### Crystals of space group P4mm: density, elastic constant C11 and mean nearest-neighbour distance

The table lists the density, elastic constant C11 and mean nearest-neighbour distance of 8 crystals of space group P4mm. All values were calculated with SevenNet-l3i5 in SevenNet.

| crystal | density (g/cm³) | C11 (GPa) | mean nearest-neighbour distance (Å) |
|---|---|---|---|
| Zr2V2SiGe | 6.3 | 176 | 2.63 |
| Ti2Al5Cu2Rh5 | 7.4 | 174 | 2.61 |
| TiPbSeO2 | 6.6 | 148 | 2.18 |
| Mn3GaCo3Pb | 9.7 | 143 | 2.49 |
| CrInFeCu | 8.2 | 135 | 2.55 |
| LaCeTa2S2 | 8.1 | 117 | 2.78 |
| LaCeTa2Te2 | 8.4 | 98 | 3.04 |
| LaCeTa2Se2 | 8.5 | 97 | 2.89 |

Density and elastic constant C11 tend to move in opposite directions. Where the density is higher, the elastic constant C11 is usually lower. Mn3GaCo3Pb and LaCeTa2S2 run against this trend. Mn3GaCo3Pb has the higher density (9.7 g/cm³ against 8.1 g/cm³). Yet its elastic constant C11 is higher, at 143 GPa against 117 GPa.

For LaCeTa2S2 117 GPa, LaCeTa2Se2 97 GPa, LaCeTa2Te2 98 GPa, the elastic constant C11 is not monotonic. The only change along the series is one element descending its group. Of all crystals listed, Zr2V2SiGe has the highest elastic constant C11 (176 GPa). LaCeTa2Se2 has the lowest elastic constant C11 (97 GPa). The mean elastic constant C11 is 104 GPa for the 3 crystals that contain lanthanum. It is 155 GPa for all other crystals listed. These calculations say nothing about whether all the crystals can be made. A few of them exist only on paper.